**Overview of crystals of four elements with calculated elastic constant C13 and Debye temperature**

The table lists the elastic constant C13 and Debye temperature of 6 crystals of four elements, calculated with LDA in GPAW.

```json
[
  {"crystal": "CsRbMgSe2", "structure": "P-4m2", "C13 (GPa)": 19.1, "elastic Debye temperature (K)": 171.05},
  {"crystal": "Ba2AgAuBi2", "structure": "P-6m2", "C13 (GPa)": 25.6, "elastic Debye temperature (K)": 181.01},
  {"crystal": "ZnCdSeS", "structure": "P3m1", "C13 (GPa)": 47.1, "elastic Debye temperature (K)": 246.33},
  {"crystal": "Y2Ni2SiTe", "structure": "R3m", "C13 (GPa)": 76.9, "elastic Debye temperature (K)": 356.13},
  {"crystal": "NaNbSeS", "structure": "P-6m2", "C13 (GPa)": 42.4, "elastic Debye temperature (K)": 395.91},
  {"crystal": "ScAlGaN3", "structure": "P3m1", "C13 (GPa)": 112.7, "elastic Debye temperature (K)": 867.51}
]
```

In general, the elastic constant C13 rises with the Debye temperature, although not in every case. The tendency does not hold between NaNbSeS and ZnCdSeS: the Debye temperature is 395.91 K for NaNbSeS and 246.33 K for ZnCdSeS, but the elastic constant C13 is 42.4 GPa for NaNbSeS and 47.1 GPa for ZnCdSeS, so NaNbSeS has the lower elastic constant C13. The elastic constant C13 ranges from 19.1 GPa for CsRbMgSe2 to 112.7 GPa for ScAlGaN3.